## Crystals of three elements and their density and mean nearest-neighbour distance

We ran MACE-MPA-0 calculations in MACE for 16 crystals of three elements. The table shows the resulting density and mean nearest-neighbour distance. The mean atomic mass is not a calculated result. It follows from the formula.

\begin{tabular}{lrrrr}
\hline
crystal & structure & density (g/cm³) & mean atomic mass (u) & mean nearest-neighbour distance (Å) \\
\hline
AlB3N4 & R3m & 3.379 & 14.4 & 1.57 \\
Sc2AlN3 & P3m1 & 3.314 & 26.5 & 2.00 \\
MgZrO3 & Pnma & 4.578 & 32.7 & 2.07 \\
CdFe2O4 & spinel & 5.510 & 41.2 & 2.09 \\
Mg3SnO & Pm-3m & 4.220 & 41.5 & 2.35 \\
TaVO5 & Cmcm & 4.387 & 44.6 & 1.84 \\
CoPd3Si8 & Pmmm & 5.408 & 50.2 & 2.40 \\
Ga4SbP3 & P-43m & 4.478 & 61.7 & 2.44 \\
InCuO & Aem2 & 6.199 & 64.8 & 2.01 \\
La2SO2 & P-3m1 & 5.704 & 68.4 & 2.54 \\
Hf4C3N & R-3m & 12.880 & 95.5 & 2.28 \\
ErRh3C & Pm-3m & 11.383 & 97.6 & 2.24 \\
In4SbAs3 & Cm & 5.345 & 100.7 & 2.70 \\
RhSbSe & P2\_13 & 8.237 & 101.2 & 2.59 \\
TaWMo & I4mm & 15.428 & 153.6 & 2.76 \\
Ta12GaGe3 & Fm-3 & 15.350 & 153.7 & 2.62 \\
\hline
\end{tabular}

The mean nearest-neighbour distance spans from 1.57 Å for AlB3N4 to 2.76 Å for TaWMo. As a rule, a larger mean nearest-neighbour distance comes with a higher mean atomic mass. There may be exceptions. Take Mg3SnO and InCuO. The mean nearest-neighbour distance of Mg3SnO is larger (2.35 Å vs. 2.01 Å), but its mean atomic mass is lower (41.5 u vs. 64.8 u). This goes against the trend.